The calculated defect formation energy, maximum shift of a host atom and density of states near the Fermi level of a set of palladium vacancies

Using PBEsol in Quantum ESPRESSO, we calculated the defect formation energy, maximum shift of a host atom and density of states near the Fermi level of 8 palladium vacancies, and the results are collected in the table below.

| crystal | crystal structure | defect | defect formation energy (eV) | max. shift of a host atom (Å) | DOS within 0.4 eV of the Fermi level (states/eV per atom) |
|---|---|---|---|---|---|
| PdF3 | R-3c | Pd vacancy, cell of 31 atoms | 3.374 | 0.21 | 0.822 |
| MnPd | P4/mmm | Pd vacancy, cell of 31 atoms | 2.408 | 0.05 | 0.538 |
| PdPtSi | I-4m2 | Pd vacancy, cell of 23 atoms | 1.689 | 0.11 | 0.393 |
| PdPt | P4/mmm | Pd vacancy, −0.5% biaxial strain in the (001) plane, cell of 31 atoms | 1.228 | 0.08 | 1.457 |
| Li2CdPd | Heusler | Pd vacancy, cell of 31 atoms | 1.165 | 0.13 | 0.336 |
| Pd2Si | I4/mmm | Pd vacancy, +1.5% biaxial strain in the (001) plane, cell of 23 atoms | 1.120 | 0.05 | 0.432 |
| CaPd2P2 | I4/mmm | Pd vacancy, cell of 24 atoms | 1.013 | 0.06 | 0.373 |
| Au3Pd | I4/mmm | Pd vacancy, cell of 31 atoms | 0.636 | 0.04 | 0.331 |

Where the density of states near the Fermi level is higher, the defect formation energy is usually higher as well. The comparison of the Pd vacancy in PdPt with the Pd vacancy in MnPd goes against the trend. With 1.457 states/eV per atom to 0.538 states/eV per atom, the Pd vacancy in PdPt has the higher density of states near the Fermi level, but with 1.228 eV to 2.408 eV, its defect formation energy is the lower of the two. The defect formation energy spans the range from 0.636 eV for the Pd vacancy in Au3Pd to 3.374 eV for the Pd vacancy in PdF3.

The defects are taken to be neutral, and the energies count atoms as exchanged with the elements in their pure form.